## Formation energy, maximum atomic spin moment and volume per atom of crystals that contain manganese

The table below lists the formation energy, maximum atomic spin moment and volume per atom of 10 crystals that contain manganese, calculated with r2SCAN in the unnamed plane-wave code.

```
crystal                 formation energy (eV/atom)  max. spin moment of an atom (μB)  volume per atom (Å³)
MnCoNi4Pt2Mo8 (I4/mmm)                     -0.0341                             1.558                  13.5
MnFe2Ni12Pd (R-3m)                         -0.0966                             3.506                  11.2
MnFe2Ni12Pt (R-3m)                         -0.1252                             3.522                  11.2
MnFe2Co2Ni7 (P2/m)                         -0.1308                             3.446                  11.0
Na2MnN2 (P-3m1)                            -0.1960                             2.717                  13.9
MnAuSb (I-4m2)                             -0.2065                             4.360                  22.0
MnCuAgSnSe4 (I-4)                          -0.4729                             4.423                  25.3
Mn3CdTe4 (P-43m)                           -0.5637                             4.609                  33.0
MnPb3Te2Se2 (Pm)                           -0.5758                             4.383                  31.6
Li2MnFeAs2O8 (Pmc2_1)                      -1.7508                             4.189                  11.3
```

There was a general trend in the table for the formation energy to be lower when the maximum atomic spin moment was larger. The trend did not hold for MnCuAgSnSe4 and Li2MnFeAs2O8: MnCuAgSnSe4 had the larger maximum atomic spin moment (4.423 μB, against 4.189 μB for Li2MnFeAs2O8), but its formation energy, -0.4729 eV/atom, was higher than that of Li2MnFeAs2O8, -1.7508 eV/atom. MnFe2Ni12Pd and Na2MnN2 also went against the trend: MnFe2Ni12Pd had the larger maximum atomic spin moment (3.506 μB against 2.717 μB), yet its formation energy was higher than that of Na2MnN2 (-0.0966 eV/atom against -0.1960 eV/atom).